Results for films with (010) faces: surface energy and density of states near the Fermi level

Using GPAW 26.7.0 at the r2SCAN level, we obtain the surface energy and density of states near the Fermi level of 20 films with (010) faces, listed in the table.

| crystal | crystal structure | film | surface energy (J/m²) | DOS within 0.2 eV of the Fermi level (states/eV per atom) |
|---|---|---|---|---|
| Al2GaInTe3Se(010) | Immm | 5.8 Å | 0.2 | 0.37 |
| Na6ZnGe2(010) | C2/m | 7.8 Å | 0.5 | 0.34 |
| TaAsO(010) | P2_1/c | 11.3 Å | 0.9 | 0.23 |
| Cu2PdSn(010) | P2_1/m | 4.4 Å | 1.0 | 0.49 |
| HfWO4(010) | Cmmm | 3.5 Å | 1.2 | 0.38 |
| AlCuAg2(010) | Cm | 8.9 Å | 1.3 | 0.31 |
| TiGe2(010) | Fddd | 8.5 Å | 1.3 | 0.48 |
| ZrTiNbN3(010) | Imm2 | 6.6 Å | 1.5 | 0.36 |
| PdPtSi2(010) | P2_1/m | 5.3 Å | 1.5 | 0.39 |
| Zr2NbCN2(010) | Imm2 | 9.1 Å | 1.6 | 0.34 |
| PdIrGe2(010) | Pmc2_1 | 18.6 Å | 1.6 | 0.20 |
| W2MoSi4Ge2(010) | C2/m | 4.6 Å | 2.0 | 0.52 |
| TiTaAl3Co(010) | Amm2 | 5.5 Å | 2.2 | 0.76 |
| VWSi4(010) | Cmmm | 3.9 Å | 2.4 | 1.08 |
| TaNbAsP(010) | Imm2 | 10.2 Å | 2.7 | 0.50 |
| TaNbP2(010) | Pmm2 | 8.3 Å | 2.8 | 0.54 |
| NbW(010) | Cmmm | 6.8 Å | 2.9 | 0.94 |
| TaWMo3(010) | Cm | 8.9 Å | 3.1 | 0.73 |
| W5Mo(010) | Cmmm | 8.9 Å | 3.4 | 0.62 |
| Ta3NbC4(010) | C2/m | 7.9 Å | 3.4 | 0.45 |

VWSi4(010) gives the highest density of states near the Fermi level, 1.08 states/eV per atom. At the other end, PdIrGe2(010) gives 0.20 states/eV per atom. Crystals with a higher surface energy mostly have a higher density of states near the Fermi level as well. A case that does not fit is the comparison of Zr2NbCN2(010) (surface energy 1.6 J/m², density of states near the Fermi level 0.34 states/eV per atom) with Cu2PdSn(010) (surface energy 1.0 J/m², density of states near the Fermi level 0.49 states/eV per atom), where the higher surface energy is accompanied by a lower density of states near the Fermi level. Another exception concerns Ta3NbC4(010) and TiTaAl3Co(010). The surface energy of Ta3NbC4(010) reaches 3.4 J/m², while that of TiTaAl3Co(010) is 2.2 J/m², but the density of states near the Fermi level of Ta3NbC4(010) is lower at 0.45 states/eV per atom compared with 0.76 states/eV per atom for TiTaAl3Co(010). For the 6 crystals that contain tungsten, the mean density of states near the Fermi level is 0.71 states/eV per atom, compared with 0.41 states/eV per atom for the rest.